# Computed Drude plasma energy, product of resistivity and mean free path and density of states near the Fermi level of crystals with the rock-salt structure

Calculations with PBE in FLEUR MaX-R8.1 supplied the Drude plasma energy, product of resistivity and mean free path and density of states near the Fermi level shown here for 13 crystals with the rock-salt structure. All crystal structures had been relaxed with PBEsol before these calculations. Unlike the other columns, the mean atomic mass comes directly from the formula, not from calculation.

| crystal | Drude plasma energy (eV) | mean atomic mass (u) | resistivity × mean free path (×10⁻¹⁶ Ω m²) | DOS within 0.2 eV of the Fermi level (states/eV per atom) |
|---|---|---|---|---|
| ZrC | 3.2 | 51.6 | 31.42 | 0.15 |
| ScP | 3.2 | 38.0 | 36.15 | 0.13 |
| HfC | 3.6 | 95.3 | 27.11 | 0.14 |
| TiC | 3.6 | 29.9 | 23.31 | 0.15 |
| LaS | 5.8 | 85.5 | 10.97 | 0.55 |
| YSe | 6.5 | 83.9 | 10.39 | 0.49 |
| ScS | 6.8 | 38.5 | 8.46 | 0.51 |
| ZrB | 6.8 | 51.0 | 7.17 | 0.58 |
| YS | 6.9 | 60.5 | 9.72 | 0.44 |
| LuS | 7.4 | 103.5 | 9.18 | 0.41 |
| TiN | 7.9 | 30.9 | 5.96 | 0.41 |
| TaC | 8.3 | 96.5 | 6.93 | 0.31 |
| SnAs | 8.9 | 96.8 | 9.30 | 0.31 |

In TiC 3.6 eV, ZrC 3.2 eV, HfC 3.6 eV, a single element moves down its group, and the Drude plasma energy changes direction along the way. Crystals with a higher Drude plasma energy mostly have a smaller product of resistivity and mean free path, though there are exceptions. For SnAs (Drude plasma energy 8.9 eV, product of resistivity and mean free path 9.30 ×10⁻¹⁶ Ω m²) and ZrB (Drude plasma energy 6.8 eV, product of resistivity and mean free path 7.17 ×10⁻¹⁶ Ω m²), the tendency fails: the higher Drude plasma energy belongs to SnAs, yet its product of resistivity and mean free path is larger. Averaged over the 4 crystals that contain carbon, the Drude plasma energy is 4.7 eV. For the rest, it is 6.7 eV.